The surface energy and electron affinity reported here for 12 films with (001) faces are calculated values. I obtained them with PBEsol, as implemented in Quantum ESPRESSO, and list them in the table.

| crystal | crystal structure | film | surface energy (J/m²) | electron affinity (eV) |
|---|---|---|---|---|
| PbSe(001) | rock salt | 12.3 Å | 0.2 | 3.6 |
| Sc3Al2N5(001) | Immm | 22.8 Å | 2.8 | 2.6 |
| ZrO2(001) | I4_1/amd | 10.7 Å | 1.2 | 2.8 |
| NbGaO4(001) | C2/m | 12.6 Å | 0.7 | 3.6 |
| KF(001) | rock salt | 10.6 Å | 0.2 | 0.8 |
| TaAlO4(001) | P2/c | 9.8 Å | 1.6 | 3.8 |
| ScAlO3(001) | Pnma | 9.8 Å | 1.9 | 2.8 |
| Al2SiO5(001) | Cmcm | 13.6 Å | 1.5 | 2.9 |
| CaTe(001) | rock salt | 18.9 Å | 0.4 | 3.2 |
| BaLa2HfO6(001) | P2_1/c | 4.4 Å | 1.3 | 1.4 |
| Ta2O5(001) | C2/c | 10.7 Å | 1.7 | 5.2 |
| ZrHfO4(001) | P2/c | 10.6 Å | 1.3 | 2.6 |

Across this set, the electron affinity does not follow the surface energy in any clear way.